This table gives calculated values, not measured ones: the band gaps of 12 crystals that contain indium, obtained with B3LYP in VASP. All calculations use structures relaxed beforehand with PBE. The calculations do not produce the mean atomic mass. It comes directly from the chemical formula.

| crystal | mean atomic mass (u) | band gap (eV) |
|---|---|---|
| Y2Sc4AlGa3In2N12 (C2) | 41 | 3.4 |
| YScInN3 (P3m1) | 48 | 2.7 |
| ScInO3 (P6_3/mmc) | 42 | 3.7 |
| ScInO3 (R3c) | 42 | 4.5 |
| Sc2AlInN4 (P3m1) | 36 | 3.1 |
| Ga4In4Sb4As3P (P3m1) | 93 | 0.4 |
| YSc2Al2InN6 (C2) | 36 | 3.1 |
| YSc2Ga2InN6 (C2) | 43 | 3.2 |
| In5As2P3 (I-4m2) | 82 | 0.7 |
| InI (CsCl type) | 121 | 2.1 |
| AlIn5N6 (P3m1) | 57 | 1.3 |
| ScInN2 (Pna2_1) | 47 | 3.5 |

ScInO3 (R3c) has the largest band gap in the table, at 4.5 eV, and Ga4In4Sb4As3P the smallest, at 0.4 eV. In general, the mean atomic mass falls as the band gap rises, although not in every case. The tendency does not hold between ScInN2 and Sc2AlInN4: the band gap is 3.5 eV for ScInN2 and 3.1 eV for Sc2AlInN4, but the mean atomic mass is 47 u for ScInN2 and 36 u for Sc2AlInN4, so ScInN2 has the higher mean atomic mass. Likewise, ScInO3 (P6_3/mmc) reaches a larger band gap than YSc2Al2InN6, 3.7 eV compared with 3.1 eV, while its mean atomic mass is higher, with 42 u for ScInO3 (P6_3/mmc) and 36 u for YSc2Al2InN6. Among the 8 crystals that contain scandium, the mean band gap is 3.4 eV, against 1.1 eV for all other entries.